## Calculated band gap and effective hole mass for sheets that contain selenium

Below, the table shows the band gap and effective hole mass of 7 sheets that contain selenium, as we calculate them with optB88-vdW in SIESTA 5.4.2. The crystal structures come from an earlier relaxation with PBE+D3(BJ).

<table>
<tr><th>crystal</th><th>form</th><th>band gap (eV)</th><th>hole mass (mₑ)</th></tr>
<tr><td>GaInSe2</td><td>single layer</td><td>1.648</td><td>3.041</td></tr>
<tr><td>Cu2WSe2S2</td><td>2 layers</td><td>1.265</td><td>0.618</td></tr>
<tr><td>W3MoSe2S6</td><td>2 layers</td><td>1.138</td><td>0.942</td></tr>
<tr><td>MoSeS</td><td>2 layers</td><td>1.099</td><td>1.157</td></tr>
<tr><td>WSeS</td><td>4 layers</td><td>0.868</td><td>0.626</td></tr>
<tr><td>Hf4Se5S3</td><td>single layer</td><td>0.668</td><td>0.189</td></tr>
<tr><td>Bi3SbTe5Se</td><td>3 layers</td><td>0.367</td><td>0.510</td></tr>
</table>

As a rule, the table shows a larger band gap for crystals whose effective hole mass is larger. The trend breaks for MoSeS and Cu2WSe2S2. Although the effective hole mass of MoSeS is larger (1.157 mₑ, compared with 0.618 mₑ for Cu2WSe2S2), the band gap of MoSeS is smaller (1.099 eV, compared with 1.265 eV).